# Crystals that contain nickel: computed net spin moment per atom, density and mean nearest-neighbour distance

The table lists 10 crystals that contain nickel. For each, it gives the net spin moment per atom, density and mean nearest-neighbour distance. The values were calculated with PW91 in GPAW.

| crystal | structure | net moment per atom (μB) | density (g/cm³) | mean nearest-neighbour distance (Å) |
|---|---|---|---|---|
| ZrNiF6 | Fm-3m | 0.25 | 3.4 | 2.011 |
| MnFeNi2 | P-6m2 | 0.72 | 8.6 | 2.476 |
| FeNi3 | Cu3Au type | 1.19 | 8.7 | 2.505 |
| MnNi2Ge | Heusler | 0.97 | 8.3 | 2.515 |
| FeNi | WC type | 1.57 | 8.4 | 2.515 |
| MnNi3 | Cu3Au type | 1.18 | 8.5 | 2.520 |
| Ni3Pt | Cu3Au type | 0.62 | 12.6 | 2.585 |
| MnInNi2 | Heusler | 1.06 | 8.6 | 2.620 |
| FeNiPdPt | Pmmm | 1.16 | 12.6 | 2.662 |
| FeNiAuPt | Pmmm | 1.06 | 14.6 | 2.682 |

Knowing the mean nearest-neighbour distance did not help to predict the net spin moment per atom here. The two were not clearly related. The largest net spin moment per atom belonged to FeNi. It came to 1.57 μB. The smallest belonged to ZrNiF6, at 0.25 μB. Among the crystals that contain iron, 5 in all, the net spin moment per atom averaged 1.14 μB. The remaining crystals averaged 0.82 μB.

Measured volumes are usually slightly smaller than those from PW91. Densities from PW91 are accordingly slightly low.